Here we turn to 16 crystals of two elements. Their formation energy, density and volume per atom, as listed in the table, come from calculations with PBE performed in GPAW. The mean atomic mass is not a calculated result. It follows directly from the chemical formula.

\begin{tabular}{lrrrrr}
\hline
crystal & structure & formation energy (eV/atom) & density (g/cm³) & volume per atom (Å³) & mean atomic mass (u) \\
\hline
BaCu & CsCl type & 0.0606 & 5.32 & 31.344 & 100.44 \\
Si4C & C2/m & 0.3534 & 2.89 & 14.276 & 24.87 \\
CrP & Pnma & -0.5563 & 5.66 & 12.171 & 41.48 \\
ZnO & P4\_2/mmc & -1.1005 & 5.45 & 12.401 & 40.69 \\
Cd2Bi & P6\_3/mmc & 0.1148 & 8.92 & 26.929 & 144.60 \\
Li5Sb & R32 & -0.3221 & 2.35 & 18.390 & 26.08 \\
SiSn3 & P-4m2 & 0.1065 & 4.99 & 31.947 & 96.05 \\
WP & Pnma & -0.3920 & 12.12 & 14.713 & 107.41 \\
HfBe12 & I4/mmm & -0.1525 & 4.05 & 9.033 & 22.05 \\
VF2 & rutile & -2.4365 & 3.84 & 12.821 & 29.65 \\
NaGe & Fd-3m & 0.0435 & 3.59 & 22.111 & 47.81 \\
SrPb3 & Cu3Au type & -0.3593 & 9.17 & 32.092 & 177.30 \\
LiCl & wurtzite & -1.8776 & 1.67 & 21.052 & 21.20 \\
Co3S4 & Fd-3m & -0.4475 & 5.03 & 14.399 & 43.58 \\
TaGe2 & Pnma & -0.1596 & 10.50 & 17.202 & 108.74 \\
SiC3 & Cc & 0.6453 & 3.55 & 7.493 & 16.03 \\
\hline
\end{tabular}

- The largest volume per atom in the table, 32.092 Å³, belongs to SrPb3, whereas SiC3 has the smallest, 7.493 Å³.
- A higher mean atomic mass generally goes along with a larger volume per atom in this table.
- The tendency is not without exceptions. Thus CrP has a higher mean atomic mass than LiCl (41.48 u against 21.20 u), yet its volume per atom is smaller: 12.171 Å³ compared with 21.052 Å³.

PBE usually gives volumes slightly larger than measured, and so densities slightly too low.